Calculations with LDA in GPAW were carried out for 8 films that contain gallium. The table lists the resulting ionisation energy, minimum direct gap and electron affinity. Before these calculations, all structures were relaxed with PBE.

| crystal | crystal structure | film | ionisation energy (eV) | minimum direct gap (eV) | electron affinity (eV) |
|---|---|---|---|---|---|
| AlGa3AsP3(010) | Cm | 5.9 Å | 5.609 | 0.5 | 5.19 |
| Ga2AsP(11-20) | R3m | 6.0 Å | 5.363 | 0.6 | 4.98 |
| Ga4As3P(010) | Cm | 6.0 Å | 5.268 | 0.6 | 4.91 |
| Ga2PN(11-20) | P3m1 | 5.3 Å | 5.628 | 1.1 | 4.74 |
| NbGaO4(100) | Cmmm | 13.1 Å | 7.636 | 1.4 | 6.53 |
| AlGaIn2P4(11-20) | P3m1 | 10.1 Å | 5.528 | 1.4 | 4.08 |
| GaP(10-10) | wurtzite | 10.1 Å | 5.430 | 1.5 | 4.00 |
| GaAlP2(11-20) | P3m1 | 3.9 Å | 6.055 | 2.1 | 4.06 |

- The largest minimum direct gap in the table belonged to GaAlP2(11-20), at 2.1 eV, and the smallest to AlGa3AsP3(010), at 0.5 eV.
- In most cases, the crystals with the larger minimum direct gap showed the smaller electron affinity.
- NbGaO4(100) and Ga4As3P(010) went against this trend. NbGaO4(100) had the larger minimum direct gap of the two (1.4 eV against 0.6 eV), yet its electron affinity was larger: 6.53 eV against 4.91 eV.
- Averaged over the 3 crystals that contain arsenic, the minimum direct gap was 0.6 eV. For the rest it was 1.5 eV.